The band gap, volume per atom and lattice parameter c of crystals of space group Pm that contain oxygen

This table gives 6 crystals of space group Pm that contain oxygen and their band gap, volume per atom and lattice parameter c. All values come from LDA calculations run in Quantum ESPRESSO 7.5.

| crystal | band gap (eV) | volume per atom (Å³) | c (Å) |
|---|---|---|---|
| ZrMoO5 | 0.60 | 13.1 | 6.361 |
| SiGePb2O8 | 0.34 | 10.9 | 9.518 |
| ZrHfTi2O8 | 3.38 | 18.3 | 9.193 |
| TaNbV2O8 | 0.00 | 10.5 | 9.275 |
| Pb2SeSO6 | 3.01 | 14.3 | 6.317 |
| ZrTi3O8 | 3.00 | 17.1 | 9.122 |

ZrHfTi2O8 has the largest volume per atom in the table (18.3 Å³). The smallest belongs to TaNbV2O8 (10.5 Å³). Most crystals with a larger volume per atom also show a larger band gap. Compare ZrTi3O8 and Pb2SeSO6. The volume per atom is 17.1 Å³ for ZrTi3O8 and 14.3 Å³ for Pb2SeSO6. The band gap is 3.00 eV for ZrTi3O8 and 3.01 eV for Pb2SeSO6. So ZrTi3O8 has the larger volume per atom but the smaller band gap. Averaged over the 3 crystals that contain zirconium, the volume per atom is 16.2 Å³. Averaged over the others, it is 11.9 Å³.